The table lists the maximum zone-centre phonon frequency without LO shift and elastic constant C13 of 16 crystals of space group P-6m2, calculated with PET-OMat-S in UPET 0.3.1.

| crystal | max. phonon at Γ, no LO shift (cm⁻¹) | C13 (GPa) |
|---|---|---|
| MgHfCu2O4 | 520.84 | 95.8 |
| ScInN2 | 528.75 | 95.8 |
| Na6SeC | 312.70 | 8.4 |
| InCuSn2 | 177.17 | 47.2 |
| Co6NiPt | 269.10 | 72.9 |
| Mn2Fe9Co | 289.27 | 61.7 |
| Al6CoPt | 399.23 | 55.1 |
| Ta6AlSiC4 | 644.10 | 166.7 |
| Co3NiCu3Ag | 270.22 | 93.5 |
| Mg2In3Ag3 | 232.40 | 45.9 |
| TaV2N3 | 642.48 | 153.6 |
| AlInCo2Cu2 | 298.97 | 58.7 |
| TiIn2CoN4 | 548.11 | 107.0 |
| TiNb3C2N2 | 697.25 | 156.0 |
| NiCu2Sn | 282.32 | 87.9 |
| CaYbMg4 | 311.83 | 20.0 |

The maximum zone-centre phonon frequency without LO shift ranges from 177.17 cm⁻¹ for InCuSn2 to 697.25 cm⁻¹ for TiNb3C2N2. For the majority of entries, a higher elastic constant C13 is accompanied by a higher maximum zone-centre phonon frequency without LO shift. The tendency does not hold for Co6NiPt relative to Na6SeC: with 72.9 GPa against 8.4 GPa, Co6NiPt has the higher elastic constant C13, but its maximum zone-centre phonon frequency without LO shift of 269.10 cm⁻¹ is lower than that of Na6SeC, 312.70 cm⁻¹. Separating the 4 crystals that contain nitrogen from the others gives mean maximum zone-centre phonon frequency without LO shift values of 604.15 cm⁻¹ and 334.01 cm⁻¹, respectively.

Calculations of this kind do not establish whether all of these crystals can be made, and some of them exist only on paper.